Computed values for crystals with the fluorite structure: Fermi velocity and density of states near the Fermi level

The table lists the Fermi velocity and density of states near the Fermi level of 6 crystals with the fluorite structure. The values were calculated with LDA in Elk. All structures were first relaxed with PBE. The values were then calculated on these structures. The mean atomic mass was not computed in the calculations. It is derived from the formula.

<table>
<tr><th>crystal</th><th>mean atomic mass (u)</th><th>mean Fermi velocity (×10⁵ m/s)</th><th>DOS within 0.2 eV of the Fermi level (states/eV per atom)</th></tr>
<tr><td>NiSi2</td><td>38</td><td>7.0</td><td>0.303</td></tr>
<tr><td>PtSn2</td><td>144</td><td>9.0</td><td>0.370</td></tr>
<tr><td>HfH2</td><td>60</td><td>2.8</td><td>0.419</td></tr>
<tr><td>SnH2</td><td>40</td><td>9.9</td><td>0.221</td></tr>
<tr><td>ZrH2</td><td>31</td><td>2.6</td><td>0.473</td></tr>
<tr><td>TiH2</td><td>17</td><td>1.9</td><td>0.588</td></tr>
</table>

Most crystals with a higher Fermi velocity show a lower density of states near the Fermi level. Compare PtSn2 and NiSi2. The Fermi velocity is 9.0 ×10⁵ m/s for PtSn2 and 7.0 ×10⁵ m/s for NiSi2. The density of states near the Fermi level is 0.370 states/eV per atom for PtSn2 and 0.303 states/eV per atom for NiSi2. So PtSn2 has the higher Fermi velocity but the higher density of states near the Fermi level.